## Calculated density and volume per atom of crystals of space group I-4m2

Below are 6 crystals of space group I-4m2. Their density and volume per atom come from PBEsol+SOC calculations run in the unnamed plane-wave code. The mean atomic mass is not a calculated result. It follows directly from the formula.

| crystal | mean atomic mass (u) | density (g/cm³) | volume per atom (Å³) |
|---|---|---|---|
| SiGe | 50 | 5.03 | 16.6 |
| PtGe | 134 | 13.31 | 16.7 |
| GaGe | 71 | 6.52 | 18.1 |
| InGe | 94 | 7.05 | 22.1 |
| GeSn | 96 | 7.03 | 22.6 |
| PbBi2Te4 | 162 | 7.62 | 35.4 |

Of the crystals in the table, PbBi2Te4 has the largest volume per atom, 35.4 Å³, and SiGe the smallest, 16.6 Å³. In most cases a crystal whose volume per atom is larger than another's also has a mean atomic mass that is higher. Compare InGe and PtGe: the volume per atom is 22.1 Å³ for InGe and 16.7 Å³ for PtGe, while the mean atomic mass is 94 u and 134 u. So here the larger volume per atom goes with the lower mean atomic mass. With a volume per atom of 16.6 Å³ for SiGe and 16.7 Å³ for PtGe, the two are close in volume per atom. Their mean atomic masses, 50 u and 134 u, are not.